## Calculated distance to the site's neighbours and change in volume per atom of cadmium-doped crystals

What follows is a table of 7 cadmium-doped crystals. The distance to the site's neighbours and change in volume per atom given for each were calculated in MACE 0.3.16 with MACE-MPA-0+D3(BJ).

| crystal | crystal structure | defect | mean distance to neighbours (Å) | change in volume (%) |
|---|---|---|---|---|
| GaS | P6_3/mmc | Cd-doped, cell of 32 atoms | 2.5176 | 1.52 |
| WS2 | P6_3/mmc | Cd-doped, cell of 24 atoms | 2.5749 | 2.90 |
| CsRbLiInCl6 | F-43m | Cd-doped, cell of 40 atoms | 2.6595 | 0.32 |
| InSb | zinc blende | Cd-doped, cell of 32 atoms | 2.8100 | −0.16 |
| GaInSeS | P-6m2 | Cd-doped, cell of 32 atoms | 2.6111 | 2.01 |
| Sc3AlGa2N6 | P3m1 | Cd-doped, cell of 36 atoms | 2.3051 | 2.04 |
| In2SeS | P3m1 | Cd-doped, cell of 32 atoms | 2.6798 | 0.26 |

The distance to the site's neighbours tends to run against the change in volume per atom. Crystals whose change in volume per atom is larger mostly show a smaller distance to the site's neighbours, though not in every case. Compare Cd-doped WS2 with Cd-doped GaS. The change in volume per atom is 2.90 % for Cd-doped WS2 and 1.52 % for Cd-doped GaS, so that of Cd-doped WS2 is larger. Even so, the distance to the site's neighbours of Cd-doped WS2, 2.5749 Å, is larger than that of Cd-doped GaS, 2.5176 Å. The largest change in volume per atom in the table belongs to Cd-doped WS2 (2.90 %), the smallest to Cd-doped InSb (−0.16 %). The 4 crystals that contain indium have a mean change in volume per atom of 0.61 %, the others one of 2.15 %.